### Crystals of three elements and their transverse speed of sound, shear modulus and formation energy

I calculated the transverse speed of sound, shear modulus and formation energy of 19 crystals of three elements with MACE-MPA-0, running MACE, and set out the values in the table below.

| crystal | structure | transverse speed of sound (km/s) | shear modulus (GPa) | formation energy (eV/atom) |
|---|---|---|---|---|
| CoCu2Pt | Pmmm | 2.21 | 60 | 0.044 |
| InCuSe2 | Amm2 | 1.64 | 15 | -0.393 |
| TaNbAl6 | C2/m | 4.44 | 116 | -0.391 |
| MgZn6O7 | Imm2 | 2.89 | 42 | -1.738 |
| ScInN2 | P4/mmm | 4.26 | 115 | -0.803 |
| Ca3PbO4 | C2/m | 3.30 | 58 | -2.571 |
| AlBiSe3 | R3c | 1.46 | 13 | -0.499 |
| In3Ag5O4 | C2/m | 1.00 | 7 | -0.331 |
| Hf5Ti3N8 | C2/m | 3.53 | 135 | -1.787 |
| Sc2GeO5 | C2/c | 3.98 | 61 | -3.038 |
| SrTaO3 | cubic perovskite | 3.02 | 71 | -3.015 |
| Ni2SbAs | P-6m2 | 2.47 | 49 | -0.252 |
| AlIn3N4 | P-43m | 3.09 | 58 | -0.299 |
| MgZn2Se3 | P-3m1 | 2.54 | 35 | -0.689 |
| Mn3Cu3Sn2 | Amm2 | 2.16 | 38 | 0.082 |
| LiAgO | P4/mmm | 2.70 | 43 | -1.033 |
| B3P2N | Imm2 | 5.79 | 100 | -0.329 |
| Al6Cu5Rh | Pmmm | 2.45 | 37 | -0.340 |
| Ba3Au2O6 | I4/mmm | 1.87 | 27 | -1.571 |

I find that transverse speed of sound and shear modulus tend to rise together: where the transverse speed of sound is higher, the shear modulus is usually higher as well. Consider MgZn6O7 and CoCu2Pt. The transverse speed of sound is 2.89 km/s for MgZn6O7 and 2.21 km/s for CoCu2Pt, so MgZn6O7 has the higher transverse speed of sound. Its shear modulus, however, is lower: 42 GPa, as against 60 GPa. The 4 crystals that contain nitrogen have a mean transverse speed of sound of 4.17 km/s, the others one of 2.54 km/s.